This table holds calculated shear modulus and longitudinal speed of sound for 8 crystals that contain arsenic. The method was PET-OMat-S, and the program was UPET.

| crystal | structure | shear modulus (GPa) | longitudinal speed of sound (km/s) |
|---|---|---|---|
| Ga4Bi2AsP | Cm | 23.91 | 3.58 |
| Ga2In2SbAs3 | R3m | 23.79 | 3.87 |
| AlGaIn3As4P | Cm | 30.58 | 4.45 |
| AlGa3SbAs3 | R3m | 35.94 | 4.66 |
| Al3In3SbAs2P3 | Pm | 30.77 | 4.82 |
| Al5GaAs5P | Pmm2 | 40.71 | 5.79 |
| Al2In2AsN5 | R3m | 49.78 | 6.06 |
| Al5GaAs3P3 | Pmm2 | 42.70 | 6.30 |

A higher shear modulus usually goes with a higher longitudinal speed of sound in this table. Compare Ga4Bi2AsP and Ga2In2SbAs3. Ga4Bi2AsP has the higher shear modulus, 23.91 GPa against 23.79 GPa. Its longitudinal speed of sound, 3.58 km/s, is still lower than the 3.87 km/s of Ga2In2SbAs3. The shear modulus is highest for Al2In2AsN5 and lowest for Ga2In2SbAs3. The two values are 49.78 GPa and 23.79 GPa.